The table lists the mean nearest-neighbour distance and work function of 10 films that contain carbon, calculated with r2SCAN in VASP 6.6.1.

| crystal | crystal structure | film | mean nearest-neighbour distance (Å) | work function (eV) |
|---|---|---|---|---|
| PaC2(001) | I4/mmm | 12.2 Å | 1.68 | 4.48 |
| SiC(100) | Pmma | 7.5 Å | 1.76 | 4.67 |
| TaSi2C3(11-20) | P3m1 | 4.2 Å | 1.77 | 4.53 |
| Mo6C5(110) | C2/m | 4.4 Å | 2.02 | 3.93 |
| TiVCN(110) | P4/mmm | 6.2 Å | 2.03 | 3.51 |
| TaAlSiC(11-20) | R3m | 6.1 Å | 2.11 | 4.08 |
| Ta2NbC3(001) | Cmcm | 8.9 Å | 2.13 | 3.49 |
| GeC(001) | rock salt | 15.2 Å | 2.15 | 4.61 |
| HfTa2C3(010) | Immm | 4.5 Å | 2.17 | 3.04 |
| Zr2TaC2N(001) | I4/mmm | 13.7 Å | 2.20 | 2.88 |

The mean nearest-neighbour distance ranges from 1.68 Å for PaC2(001) to 2.20 Å for Zr2TaC2N(001). On the whole, the mean nearest-neighbour distance and the work function move in opposite directions: where the mean nearest-neighbour distance is larger, the work function is mostly smaller. An exception can be seen in GeC(001) and Mo6C5(110). With a mean nearest-neighbour distance of 2.15 Å against 2.02 Å, GeC(001) has the larger mean nearest-neighbour distance, and still its work function is larger: 4.61 eV against 3.93 eV for Mo6C5(110).